Computed mean nearest-neighbour distance, formation energy and density for crystals of space group I4/mmm

For 7 crystals of space group I4/mmm, the mean nearest-neighbour distance, formation energy and density were calculated with PET-MAD-S 1.6, using UPET 0.3.1. The results are given in the following table. The mean atomic mass required no calculation of the crystal and was obtained from the formula alone.

```
crystal    mean atomic mass (u)  mean nearest-neighbour distance (Å)  formation energy (eV/atom)  density (g/cm³)
K2CdCl2F2                 42.79                                2.369                      -2.235              2.7
LuOs2Si2                 122.32                                2.524                      -0.716             12.5
Li4AgBr5                  53.52                                2.716                      -1.579              4.1
TaMo2                    124.28                                2.743                      -0.155             12.6
Nb2Ru                     95.63                                2.777                      -0.224              9.5
InCuSn                    99.03                                2.810                       0.070              7.8
Au3Pt                    196.50                                2.887                       0.031             19.0
```

Among these crystals, K2CdCl2F2 had the smallest mean nearest-neighbour distance (2.369 Å) and Au3Pt the largest (2.887 Å). A tendency was apparent for the formation energy to be higher in crystals whose mean nearest-neighbour distance was larger. This did not hold for Li4AgBr5 and LuOs2Si2. The mean nearest-neighbour distance of Li4AgBr5, 2.716 Å, exceeded that of LuOs2Si2, 2.524 Å, but the formation energy of Li4AgBr5 was lower, at -1.579 eV/atom against -0.716 eV/atom.